Values of work function, mean nearest-neighbour distance and density of states near the Fermi level are given for 10 films that contain vanadium. All were calculated with LDA in GPAW.

| crystal | crystal structure | film | work function (eV) | mean nearest-neighbour distance (Å) | DOS within 0.2 eV of the Fermi level (states/eV per atom) |
|---|---|---|---|---|---|
| VSi2(001) | – | 10 Å, V at the surface | 4.413 | 2.430 | 0.8 |
| V2CO(11-20) | R-3m | 5.8 Å | 4.183 | 1.940 | 0.7 |
| VO2(100) | P4_2/mnm | 9.1 Å | 5.893 | 1.810 | 0.7 |
| Nb2V3Si10(001) | – | 10 Å, Nb at the surface | 3.967 | 2.472 | 0.6 |
| Ta2V3Si10(001) | – | 10 Å, Ta at the surface | 4.140 | 2.468 | 0.6 |
| VBC(11-20) | P-6m2 | 6.9 Å | 5.223 | 1.791 | 0.6 |
| Hf2V3Si10(001) | – | 10 Å, Hf at the surface | 3.484 | 2.472 | 0.6 |
| TiVSi4(001) | P2/c | 8.7 Å | 4.874 | 2.425 | 0.6 |
| TaVF(010) | Cm | 4.6 Å | 3.921 | 2.066 | 0.5 |
| VW3Si3Ge2(100) | – | 12 Å, V at the surface | 4.065 | 2.487 | 0.5 |

Of all entries, VW3Si3Ge2(100) has the largest mean nearest-neighbour distance, 2.487 Å, and VBC(11-20) the smallest mean nearest-neighbour distance, 1.791 Å. Where the mean nearest-neighbour distance is larger, the work function is mostly smaller. An exception is Ta2V3Si10(001): its mean nearest-neighbour distance is larger than that of TaVF(010) (2.468 Å against 2.066 Å), but its work function is larger (4.140 eV against 3.921 eV).